Formation energy, Young's modulus and elastic constant C13 for crystals of space group P3m1: calculated values

We computed formation energy, Young's modulus and elastic constant C13 with r2SCAN in the unnamed plane-wave code for 13 crystals of space group P3m1, and the table gives the results.

| crystal | formation energy (eV/atom) | Young's modulus (GPa) | C13 (GPa) |
|---|---|---|---|
| Ag2RhIr | 0.1675 | 177.8 | 105.3 |
| TiTaMo | -0.0959 | 175.8 | 139.3 |
| ZrTa2SiC4 | -0.1407 | 174.3 | 144.7 |
| Hg4TeSe3 | -0.2238 | 35.2 | 32.6 |
| Ga2PN | -0.2887 | 161.2 | 57.6 |
| Ga3InAs4 | -0.4019 | 100.6 | 29.3 |
| Nb3Al2WC2 | -0.4824 | 308.7 | 139.2 |
| Ta2VWC2 | -0.5216 | 359.1 | 156.2 |
| Hf3Al2WC2 | -0.6117 | 291.6 | 91.9 |
| ZrMoN | -0.8112 | 290.1 | 140.2 |
| TaNbMoP3 | -0.9228 | 329.2 | 157.2 |
| Y3Sc2InSb6 | -1.0283 | 79.2 | 46.4 |
| Rb2KTa3O9 | -2.8621 | 118.9 | 66.9 |

For these crystals, the formation energy does not follow the Young's modulus in any consistent way. Of all entries, Ag2RhIr has the highest formation energy, at 0.1675 eV/atom, and Rb2KTa3O9 the lowest, at -2.8621 eV/atom.